The mean nearest-neighbour distances of crystals of four elements

This table brings together 9 crystals of four elements and their mean nearest-neighbour distances. The numbers come from PET-MAD-S 1.6 calculations run in UPET. The mean atomic mass is included for reference and follows from the formula alone.

| crystal | structure | mean nearest-neighbour distance (Å) | mean atomic mass (u) |
|---|---|---|---|
| GaInSbAs | Cm | 2.5657 | 95.31 |
| Al8Si2GeC3 | Cm | 2.1450 | 27.19 |
| AlGa2InAs4 | P3m1 | 2.4796 | 72.62 |
| AlSbAsN | R3m | 2.1567 | 59.42 |
| Cd3Sn3B2C2 | P-6m2 | 2.3104 | 73.90 |
| ZrTi2MoC4 | C2/m | 2.1773 | 41.37 |
| Na2AlBC2 | P-6m2 | 2.1185 | 17.97 |
| ZrHfMo4N6 | P-3m1 | 2.2016 | 61.46 |
| Cs2HgGeBr6 | P4/mmm | 2.9882 | 101.85 |

Looking down the mean nearest-neighbour distance column, the largest value belongs to Cs2HgGeBr6 (2.9882 Å) and the smallest to Na2AlBC2 (2.1185 Å). A larger mean nearest-neighbour distance mostly goes with a higher mean atomic mass here, although the trend is not strict. Not every crystal fits, though. AlGa2InAs4 has a larger mean nearest-neighbour distance than Cd3Sn3B2C2 (2.4796 Å against 2.3104 Å), yet a lower mean atomic mass (72.62 u against 73.90 u).